# On the outward shift of the neighbours and defect formation energy of point defects in crystals that contain niobium

The table lists the outward shift of the neighbours and defect formation energy of 8 point defects in crystals that contain niobium, calculated with MACE-MPA-0 in MACE.

| crystal | crystal structure | defect | mean outward shift of neighbours (Å) | defect formation energy (eV) |
|---|---|---|---|---|
| BaSrNb2O6 | Fm-3m | O vacancy, cell of 29 atoms | −0.090 | 5.591 |
| TiNbAl2Ru4 | R-3m | Ti vacancy, cell of 31 atoms | −0.017 | 4.909 |
| Nb2CO | R-3m | O vacancy, cell of 27 atoms | −0.017 | 4.136 |
| Ba2TiNbO6 | P4/mmm | Ba vacancy, cell of 29 atoms | 0.043 | 2.905 |
| Nb3CN2 | P-6m2 | N vacancy, cell of 23 atoms | 0.019 | 2.899 |
| Nb2WCN2 | Amm2 | Nb vacancy (next to 2 C and 4 N), cell of 29 atoms | 0.098 | 2.607 |
| Nb3Pb | Pm-3n | Pb-on-Nb antisite, cell of 32 atoms | 0.046 | 1.766 |
| Y2TaNbO8 | C2 | Ta-on-Nb antisite, cell of 48 atoms | −0.006 | −0.953 |

No crystal here exceeds the O vacancy in BaSrNb2O6 in defect formation energy, and none falls below the Ta-on-Nb antisite in Y2TaNbO8. As a tendency, the defect formation energy is lower in those crystals whose outward shift of the neighbours is larger. The Ba vacancy in Ba2TiNbO6 and the Ta-on-Nb antisite in Y2TaNbO8 go against this tendency: the Ba vacancy in Ba2TiNbO6 has the larger outward shift of the neighbours of the two (0.043 Å against −0.006 Å), yet its defect formation energy, 2.905 eV, is higher than that of the Ta-on-Nb antisite in Y2TaNbO8, −0.953 eV.